Results for sheets that contain antimony: band gap, ionisation energy, mean nearest-neighbour distance and electron affinity

Calculations with PBE in GPAW were carried out for 13 sheets that contain antimony, and the resulting band gap, ionisation energy, mean nearest-neighbour distance and electron affinity are collected below.

| crystal | band gap (eV) | ionisation energy (eV) | mean nearest-neighbour distance (Å) | electron affinity (eV) |
|---|---|---|---|---|
| BSb | 0.3 | 4.509 | 2.1491 | 4.2 |
| Ge2Sb2S5 | 0.6 | 5.564 | 2.6950 | 4.9 |
| InGeSbSe4 | 0.5 | 5.377 | 2.7128 | 4.9 |
| Bi2Sb2SeS5 | 0.8 | 6.061 | 2.7618 | 5.3 |
| MnBiSbSe4 | 0.3 | 5.004 | 2.7822 | 4.7 |
| BiSb3Te2Se2S2 | 0.9 | 5.766 | 2.8092 | 4.8 |
| MnSb2Te2Se2 | 0.4 | 4.909 | 2.8349 | 4.5 |
| BiSb3Te2Se4 | 0.8 | 5.631 | 2.8491 | 4.8 |
| Bi5SbSe9 | 0.8 | 5.815 | 2.8820 | 5.1 |
| Bi3SbTe2Se4 | 0.9 | 5.759 | 2.9105 | 4.8 |
| GeBiSbTe2Se2 | 0.9 | 5.544 | 2.9125 | 4.7 |
| GeBiSbTe3Se | 0.7 | 5.065 | 2.9796 | 4.3 |
| PbSb2Te4 | 0.8 | 5.147 | 3.1025 | 4.4 |

Of the crystals listed, Bi2Sb2SeS5 has the highest ionisation energy, at 6.061 eV, and BSb the lowest, at 4.509 eV. A general tendency is seen: as the electron affinity becomes larger, the ionisation energy mostly becomes higher too. One departure from this is found for Ge2Sb2S5 compared with BiSb3Te2Se2S2. The electron affinity is larger for Ge2Sb2S5 (4.9 eV against 4.8 eV), but the ionisation energy is lower (5.564 eV against 5.766 eV). A further exception is found for InGeSbSe4 and BiSb3Te2Se4: InGeSbSe4 has the larger electron affinity (4.9 eV against 4.8 eV), yet its ionisation energy is lower (5.377 eV against 5.631 eV).